### Calculated maximum instantaneous d-shell moment and band gap of crystals that contain sulfur

This exercise uses calculated data for 8 crystals that contain sulfur. The table gives maximum instantaneous d-shell moment and band gap, obtained with PBEsol+DMFT in w2dynamics. The geometries used here come from an earlier relaxation with HSE06. The DMFT results are for the paramagnetic state at 600 K. The calculations do not produce the mean atomic mass. That value is fixed by the composition of each crystal.

\begin{tabular}{lrrrr}
\hline
crystal & structure & max. instantaneous moment of a d shell (μB) & mean atomic mass (u) & band gap (eV) \\
\hline
SrMnSO6 & P312 & 3.2 & 30 & 2.50 \\
MgMnCu4Si2S8 & Pm & 4.8 & 40 & 2.17 \\
MnCu2SiS4 & Pmn2\_1 & 4.8 & 42 & 2.31 \\
MnS & wurtzite & 4.8 & 43 & 2.90 \\
LaNbS4 & C2/c & 1.6 & 60 & 0.66 \\
Mn5HgSe2S4 & P3m1 & 4.8 & 63 & 1.15 \\
La2NiS4 & I4/mmm & 1.1 & 66 & 0.00 \\
La2TaNbS8 & C2 & 1.6 & 67 & 0.80 \\
\hline
\end{tabular}

- A tendency appears when we sort by the band gap. As the band gap becomes larger, the maximum instantaneous d-shell moment mostly becomes larger.
- SrMnSO6 and Mn5HgSe2S4 run against this tendency. Although SrMnSO6 has the larger band gap (2.50 eV, compared with 1.15 eV for Mn5HgSe2S4), its maximum instantaneous d-shell moment of 3.2 μB is smaller than the 4.8 μB of Mn5HgSe2S4.
- Consider only the 3 crystals that contain lanthanum. Their mean band gap comes to 0.49 eV. The remaining crystals give a mean of 2.21 eV.